### Computed shear modulus and density of crystals that contain germanium

We report the shear modulus and density of 15 crystals that contain germanium. All values were obtained from PET-MAD-S 1.6 calculations performed with UPET 0.3.1.

```
crystal             shear modulus (GPa)  density (g/cm³)
Pt2SiGe (Pmma)                       40            13.19
HfW3Si6Ge2 (Cm)                     140            10.07
HfGeN2 (P4/mmm)                     111             9.97
Ta3Si5Ge (C2)                       134             9.61
Hf2GeSnC2 (Imm2)                     37             8.29
HfSiGe2O8 (Cmm2)                    146             6.83
Zr4CdGeC2 (P-6m2)                    60             6.82
SrTiZn6Ge3 (P-6)                     34             6.47
SiGe4SnN8 (R3m)                     169             6.42
Si4GeSnN8 (R3m)                     209             5.30
Ga4GeSb2Se (I-42m)                   29             5.30
Ge3TeSeS (Cm)                        19             5.15
MgGeO3 (R-3c)                        66             4.43
Ge3Sn3P6N2 (P-6)                     28             4.05
Si4GeC5 (P3m1)                      170             3.81
```

Of all entries, Si4GeSnN8 shows the highest shear modulus, 209 GPa, whereas the shear modulus of Ge3TeSeS, 19 GPa, is the lowest. A comparison of the density with the shear modulus yields no discernible pattern across this set. A similar density does not imply a similar shear modulus, as the case of HfSiGe2O8 (6.83 g/cm³, 146 GPa) and Zr4CdGeC2 (6.82 g/cm³, 60 GPa) shows.